Table of Debye temperature and mean nearest-neighbour distance for crystals that contain sodium

The values below were calculated, not measured. They cover Debye temperature and mean nearest-neighbour distance for 16 crystals that contain sodium and were obtained with PBEsol in VASP.

| crystal | elastic Debye temperature (K) | mean nearest-neighbour distance (Å) |
|---|---|---|
| CsNa3I4 (Pm-3m) | 127 | 3.4507 |
| KNaI2 (R-3m) | 144 | 3.2998 |
| Na2SrCdSb2 (Pmc2_1) | 194 | 3.0707 |
| BaNaAs (P-6m2) | 179 | 3.0498 |
| NaInTe2 (R-3m) | 192 | 3.0399 |
| Na3P (I4/mmm) | 328 | 2.9919 |
| Na3Li3Sb2 (P-6m2) | 243 | 2.9230 |
| Na2LiY3S6 (C2/m) | 368 | 2.7364 |
| Na3SbSe4 (I-43m) | 132 | 2.7063 |
| NaZnP (P4/nmm) | 356 | 2.6368 |
| KNaH2 (P4/mmm) | 384 | 2.6299 |
| NaCuS (P4/nmm) | 350 | 2.5517 |
| NaGaS2 (I-42d) | 233 | 2.3982 |
| Cs2NaScF6 (Fm-3m) | 283 | 2.2797 |
| Na2LiF3 (Immm) | 520 | 2.1575 |
| KNaTa2O6 (Amm2) | 591 | 2.1397 |

A tendency showed between mean nearest-neighbour distance and Debye temperature: as one rose, the other mostly fell. Against this tendency, Na2LiY3S6 had a larger mean nearest-neighbour distance than NaGaS2 (2.7364 Å and 2.3982 Å) but a higher Debye temperature (368 K and 233 K). Another exception was found for Na2SrCdSb2 and Na3SbSe4. The mean nearest-neighbour distance of Na2SrCdSb2 was larger (3.0707 Å against 2.7063 Å for Na3SbSe4), but its Debye temperature of 194 K was higher than the 132 K of Na3SbSe4.